Calculated band gap, surface energy and mean nearest-neighbour distance of films with (010) faces that contain arsenic

The following table reports the band gap, surface energy and mean nearest-neighbour distance of 7 films with (010) faces that contain arsenic. All values were computed at the PBE level with the unnamed code.

| crystal | crystal structure | film | band gap (eV) | surface energy (J/m²) | mean nearest-neighbour distance (Å) |
|---|---|---|---|---|---|
| Cs6InAs3(010) | P2_1/m | 6.5 Å | 0.266 | 0.125 | 3.1397 |
| K2NaAlAs2(010) | Ibam | 15.1 Å | 0.754 | 0.158 | 2.8805 |
| Ca4LiGaAs4(010) | Cm | 6.4 Å | 0.375 | 0.786 | 2.6579 |
| Al2InAs3(010) | Imm2 | 18.7 Å | 0.858 | 0.697 | 2.4983 |
| Al2Ga3SbAs4(010) | Imm2 | 8.3 Å | 0.836 | 0.561 | 2.4875 |
| Al6As5P(010) | Cm | 18.1 Å | 1.004 | 0.722 | 2.4326 |
| AlGaIn3As3N2(010) | Cm | 3.9 Å | 1.754 | 0.322 | 2.1273 |

The band gap tends to be smaller where the mean nearest-neighbour distance is larger, although the trend is not strict. One departure from the trend involves K2NaAlAs2(010) and Ca4LiGaAs4(010): K2NaAlAs2(010) has the larger mean nearest-neighbour distance of the two (2.8805 Å versus 2.6579 Å) but the larger band gap (0.754 eV versus 0.375 eV). The band gap is largest for AlGaIn3As3N2(010) (1.754 eV) and smallest for Cs6InAs3(010) (0.266 eV).